In the table, calculated values of the volume per atom, phonon-limited resistivity at 300 K and Drude plasma energy are given for 17 crystals that contain titanium. The calculations were performed with the unnamed code at the r2SCAN level. Unlike the other quantities, the mean atomic mass follows from the composition alone and was not obtained from the calculations.

| crystal | structure | volume per atom (Å³) | mean atomic mass (u) | resistivity from phonons at 300 K (μΩ cm) | Drude plasma energy (eV) |
|---|---|---|---|---|---|
| TiAlRu2 | P4/mmm | 13.85 | 69.2 | 10.50 | 5.1 |
| Ti3AlB | Pm-3m | 15.42 | 36.3 | 42.68 | 3.4 |
| TiNbAlW | P4mm | 16.47 | 87.9 | 56.06 | 2.7 |
| TiMo3 | Fm-3m | 15.56 | 83.9 | 8.60 | 7.4 |
| TiVCN | P3m1 | 9.24 | 31.2 | 28.77 | 3.0 |
| Ti2AlW | P4/mmm | 16.10 | 76.6 | 25.16 | 4.1 |
| Ti2CuW | P4/mmm | 15.17 | 85.8 | 31.09 | 4.7 |
| TiMo3 | Immm | 15.62 | 83.9 | 8.93 | 6.2 |
| TiAu | P4/nmm | 16.83 | 122.4 | 16.12 | 4.1 |
| TiW3 | P4/mmm | 15.83 | 149.8 | 7.33 | 7.0 |
| TiTaSi3Ge | C2 | 14.62 | 64.3 | 12.76 | 4.3 |
| TiRh3 | Cu3Au type | 13.94 | 89.1 | 12.38 | 6.2 |
| TiAl2 | Cmcm | 15.97 | 33.9 | 33.76 | 3.7 |
| HfTiCN | P4/mmm | 10.98 | 63.1 | 15.98 | 6.0 |
| TiAl | I4_1/amd | 16.22 | 37.4 | 26.06 | 2.9 |
| HfTiSi | P4/nmm | 17.10 | 84.8 | 34.05 | 3.9 |
| ZrTiC | R3m | 15.17 | 50.4 | 29.00 | 3.6 |

Where the Drude plasma energy is higher, the phonon-limited resistivity at 300 K is mostly lower. Not every pair fits. For HfTiSi the Drude plasma energy is 3.9 eV and the phonon-limited resistivity at 300 K is 34.05 μΩ cm. For TiAl they are 2.9 eV and 26.06 μΩ cm. The phonon-limited resistivity at 300 K of HfTiSi is higher, although its Drude plasma energy is higher. Of all entries, TiMo3 (Fm-3m) has the highest Drude plasma energy and TiNbAlW the lowest, with 7.4 eV and 2.7 eV respectively. For the 6 entries that contain aluminium, the Drude plasma energy averages 3.6 eV. The remaining entries average 5.1 eV.